## Results on density, mean nearest-neighbour distance and net spin moment per atom for crystals of space group P4mm

Calculations with r2SCAN in VASP have now been completed for 8 crystals of space group P4mm, and the table presents the resulting density, mean nearest-neighbour distance and net spin moment per atom. The mean atomic mass is given by the composition and is therefore independent of the calculations reported here.

```
crystal	density (g/cm³)	mean atomic mass (u)	mean nearest-neighbour distance (Å)	net moment per atom (μB)
Fe3Pb	10.3	93.7	2.6781	0.00
FeCoNi3Pd3	10.1	76.3	2.5175	1.09
MnFeNi3Pd3	9.8	75.8	2.5611	1.27
Ti2Nb2Cu5Ag	8.0	70.7	2.6310	0.12
MnFeNi9Pt	10.2	69.5	2.4946	1.13
AlCoCuRu	8.5	62.6	2.4882	0.54
MnFe2Co	7.7	56.4	2.4633	2.65
Mn2Fe4CoNi	7.8	56.4	2.4689	2.56
```

- At the upper end of the range, Fe3Pb reaches a mean nearest-neighbour distance of 2.6781 Å. At the lower end stands MnFe2Co, with 2.4633 Å.
- The table shows a tendency for mean nearest-neighbour distance and mean atomic mass to increase together, though not without exceptions.
- One departure from the trend concerns Ti2Nb2Cu5Ag and FeCoNi3Pd3. With a mean nearest-neighbour distance of 2.6310 Å, Ti2Nb2Cu5Ag lies above FeCoNi3Pd3 at 2.5175 Å, but its mean atomic mass, 70.7 u, is lower than that of FeCoNi3Pd3, 76.3 u.